The table lists the mean nearest-neighbour distance and Young's modulus of 9 crystals of the CsCl type, calculated with r2SCAN in the unnamed plane-wave code.

```json
[
  {"crystal": "FeSn", "mean nearest-neighbour distance (Å)": 2.679, "Young's modulus (GPa)": 126},
  {"crystal": "BaSr", "mean nearest-neighbour distance (Å)": 4.290, "Young's modulus (GPa)": 13},
  {"crystal": "ZrCu", "mean nearest-neighbour distance (Å)": 2.825, "Young's modulus (GPa)": 105},
  {"crystal": "CaAg", "mean nearest-neighbour distance (Å)": 3.185, "Young's modulus (GPa)": 44},
  {"crystal": "ZnAu", "mean nearest-neighbour distance (Å)": 2.727, "Young's modulus (GPa)": 62},
  {"crystal": "AuPt", "mean nearest-neighbour distance (Å)": 2.773, "Young's modulus (GPa)": 80},
  {"crystal": "ZnAg", "mean nearest-neighbour distance (Å)": 2.719, "Young's modulus (GPa)": 78},
  {"crystal": "ZnCu", "mean nearest-neighbour distance (Å)": 2.528, "Young's modulus (GPa)": 112},
  {"crystal": "LaAl", "mean nearest-neighbour distance (Å)": 3.301, "Young's modulus (GPa)": 79}
]
```

A higher Young's modulus generally went together with a smaller mean nearest-neighbour distance. ZrCu was an exception when compared with ZnAg. Its Young's modulus was higher, 105 GPa against 78 GPa, and yet its mean nearest-neighbour distance was larger, 2.825 Å against 2.719 Å. For ZnCu 112 GPa, ZnAg 78 GPa, ZnAu 62 GPa, in which one element moved down its group, the Young's modulus went down at every step. The highest Young's modulus was found for FeSn, at 126 GPa. The lowest Young's modulus belonged to BaSr, at 13 GPa.